# Point defects in crystals that contain antimony: calculated maximum gap near the Fermi level, maximum shift of a host atom and outward shift of the neighbours

The table below lists the maximum gap near the Fermi level, maximum shift of a host atom and outward shift of the neighbours of 13 point defects in crystals that contain antimony, all calculated with PBEsol in VASP.

```
crystal      crystal structure                                                               defect  max. gap near the Fermi level (eV)  max. shift of a host atom (Å)  mean outward shift of neighbours (Å)
Ga3SbAsP                  Imm2                                         Sb vacancy, cell of 29 atoms                                0.30                           0.65                                 -0.52
AlGa2Sb3                  P3m1                           Ga vacancy (site 2 of 2), cell of 23 atoms                                0.32                           0.44                                 -0.33
Al2GaSb3                    Cm                                         Ga vacancy, cell of 35 atoms                                0.51                           0.38                                 -0.31
Ag3SbS3                    R3c                                  Ag-on-Sb antisite, cell of 28 atoms                                0.79                           0.29                                 -0.02
BiSb3Te3Se3                  –          Se vacancy (next to 1 Bi and 5 Sb), sheet, cell of 19 atoms                                0.42                           0.27                                 -0.13
K3Ca2SbO6                 Fddd                                  Sb-on-Ca antisite, cell of 24 atoms                                1.23                           0.27                                 -0.04
K2NbSbO6                  Pmm2                            O vacancy (site 5 of 5), cell of 29 atoms                                0.27                           0.23                                  0.05
InAlSb2                   P3m1          In-on-Sb antisite (next to 3 Al and 1 In), cell of 36 atoms                                0.25                           0.18                                 -0.03
CaLiSb                  P4/nmm  Li vacancy, +1% biaxial strain in the (001) plane, cell of 23 atoms                                0.73                           0.16                                 -0.01
Al3SbAs2                  Imm2                                  Sb-on-As antisite, cell of 30 atoms                                0.95                           0.16                                  0.15
Al3GaSb2As2                 Pm                    As-on-Sb antisite (site 2 of 2), cell of 32 atoms                                0.29                           0.16                                 -0.14
BiSbO4                    C2/c                                  Bi-on-Sb antisite, cell of 36 atoms                                2.05                           0.13                                  0.10
Cd2SbPS6                     –                           Sb-on-Cd antisite, sheet, cell of 30 atoms                                0.91                           0.11                                  0.04
```

The maximum shift of a host atom ranges from 0.11 Å for the Sb-on-Cd antisite in Cd2SbPS6 up to 0.65 Å for the Sb vacancy in Ga3SbAsP. As a rule, though not without exceptions, a larger outward shift of the neighbours goes together with a smaller maximum shift of a host atom in this table. A case that runs against it is the Ag-on-Sb antisite in Ag3SbS3, whose outward shift of the neighbours of -0.02 Å exceeds the -0.14 Å of the As-on-Sb antisite in Al3GaSb2As2, while its maximum shift of a host atom of 0.29 Å is larger than the value for the As-on-Sb antisite in Al3GaSb2As2, 0.16 Å.